Below are the mean nearest-neighbour distance and net spin moment per atom for 8 films that contain nickel, calculated with AM05 as implemented in SIESTA.

| crystal | crystal structure | film | mean nearest-neighbour distance (Å) | net moment per atom (μB) |
|---|---|---|---|---|
| FeNi(110) | P4/mmm | 8.7 Å | 2.43 | 1.68 |
| Ni2Cu5Pt7(11-20) | – | 10 Å, Ni at the surface | 2.54 | 0.14 |
| Mn2Fe4Ni3(10-10) | – | 10 Å, Mn at the surface | 2.41 | 2.23 |
| Fe2Ni(10-10) | – | 10 Å, Fe at the surface | 2.35 | 1.99 |
| MnCoNiPd(110) | Pmm2 | 4.3 Å | 2.40 | 1.64 |
| Fe4Ni3Ru2(10-10) | – | 10 Å, Ru at the surface | 2.40 | 1.42 |
| VNi2SiGe2(110) | – | 8 Å, V at the surface | 2.34 | 0.27 |
| VCrNi4(010) | – | 7 Å, Cr at the surface | 2.41 | 0.49 |

Looking at the net spin moment per atom, the extremes are Mn2Fe4Ni3(10-10) at 2.23 μB and Ni2Cu5Pt7(11-20) at 0.14 μB. Sorting by mean nearest-neighbour distance tells little about the net spin moment per atom here, as the two do not appear to be related. Taking only the 4 crystals that contain iron, the average net spin moment per atom is 1.83 μB, compared with 0.64 μB for those that do not.